This table gives density and mean nearest-neighbour distance for 10 crystals of space group P-6m2 that contain nitrogen. Calculations done in UPET at the PET-OMat-S+D3(BJ) level. Not computed: mean atomic mass. It is fixed by the formula.

| crystal | density (g/cm³) | mean atomic mass (u) | mean nearest-neighbour distance (Å) |
|---|---|---|---|
| B2PN | 2.137 | 16.7 | 1.69 |
| Al4PN3 | 2.155 | 22.6 | 1.95 |
| AlB5N6 | 2.176 | 13.8 | 1.53 |
| AlBN2 | 2.184 | 16.5 | 1.66 |
| B4PN3 | 2.242 | 14.5 | 1.57 |
| AlBPN | 2.409 | 20.7 | 1.82 |
| AlGa3B4P4N4 | 3.295 | 28.7 | 1.83 |
| GaBPN | 3.314 | 31.4 | 1.85 |
| Ga4PN3 | 4.100 | 44.0 | 1.98 |
| Ga6PN5 | 4.206 | 43.3 | 1.94 |

For mean nearest-neighbour distance, Ga4PN3 is at the top with 1.98 Å and AlB5N6 at the bottom with 1.53 Å. Most crystals here follow one pattern. The larger the mean nearest-neighbour distance, the higher the mean atomic mass. A few break it. Al4PN3 and GaBPN go against this. Mean nearest-neighbour distance: 1.95 Å for Al4PN3, 1.85 Å for GaBPN. Mean atomic mass: 22.6 u for Al4PN3, 31.4 u for GaBPN. So Al4PN3 has the larger mean nearest-neighbour distance but the lower mean atomic mass. Similar mean nearest-neighbour distance, different mean atomic mass: Al4PN3 (1.95 Å, 22.6 u) and Ga6PN5 (1.94 Å, 43.3 u).